This table lists the lattice parameter b and net spin moment per atom of 13 crystals of space group P2/m. All values were calculated with r2SCAN in the unnamed plane-wave code.

```
crystal      b (Å)  net moment per atom (μB)
In4Co7Au     4.298                       0.8
SrEuO2       3.606                       1.7
Mn3Co2Ni7    3.589                       1.6
MnFe2Co2Ni7  3.519                       1.5
Fe3Co2Ni7    3.496                       1.4
NaCr2S4      3.448                       0.7
NbMo3O8      3.164                       0.6
HfTiMo2O8    3.144                       0.3
Hf2TiCrN4    3.113                       0.0
Ti3TaO8      3.004                       0.1
TiCrMo2N4    2.950                       0.0
Ti3VO8       2.925                       0.1
MnRhP4       2.798                       0.1
```

Compare the net spin moment per atom with the lattice parameter b. On the whole, a larger net spin moment per atom comes with a larger lattice parameter b. Compare Ti3VO8 with Hf2TiCrN4. The net spin moment per atom is 0.1 μB for Ti3VO8 and 0.0 μB for Hf2TiCrN4. By the tendency, you would expect the opposite of what we find: the lattice parameter b of Ti3VO8 is smaller, 2.925 Å against 3.113 Å. The mean net spin moment per atom is 1.5 μB for the 3 crystals that contain nickel. It is 0.4 μB for all the others.